Each row of the table is one of 9 tantalum-doped crystals. The columns hold change in volume per atom and distance to the site's neighbours, and these were computed in VASP with PBEsol.

| crystal | crystal structure | defect | change in volume (%) | mean distance to neighbours (Å) |
|---|---|---|---|---|
| Si2GeSnO8 | Pm | Ta-doped, cell of 48 atoms | 0.0 | 2.008 |
| BaSrCr2O6 | Fm-3m | Ta-doped, cell of 40 atoms | 2.7 | 1.967 |
| Ca2Nb2O7 | Fd-3m | Ta-doped, cell of 44 atoms | 0.1 | 1.973 |
| ZrRuAs | P-62m | Ta-doped, cell of 27 atoms | -0.8 | 3.012 |
| ZrTi2 | P-6m2 | Ta-doped, cell of 36 atoms | -0.6 | 2.891 |
| SrTiO3 | I4/mcm | Ta-doped, cell of 40 atoms | 1.3 | 1.972 |
| Li2ZrMoO6 | R3 | Ta-doped, cell of 40 atoms | 0.6 | 1.998 |
| ZnS | P6_3mc | Ta-doped, cell of 36 atoms | 1.2 | 2.367 |
| HfTiN2 | P4/mmm | Ta-doped, cell of 32 atoms | -0.6 | 2.177 |

The largest change in volume per atom in this set belongs to Ta-doped BaSrCr2O6, and the smallest change in volume per atom belongs to Ta-doped ZrRuAs. Their values are 2.7 % and -0.8 %. For most crystals here, the change in volume per atom and the distance to the site's neighbours change in opposite directions. A larger change in volume per atom usually comes with a smaller distance to the site's neighbours. Not every pair fits. Compare Ta-doped ZnS (change in volume per atom 1.2 %, distance to the site's neighbours 2.367 Å) with Ta-doped Si2GeSnO8 (change in volume per atom 0.0 %, distance to the site's neighbours 2.008 Å). The change in volume per atom is larger for Ta-doped ZnS, and yet the distance to the site's neighbours is larger. Averaged over the 5 crystals that contain oxygen, the change in volume per atom is 0.9 %. Averaged over all other crystals, it is -0.2 %.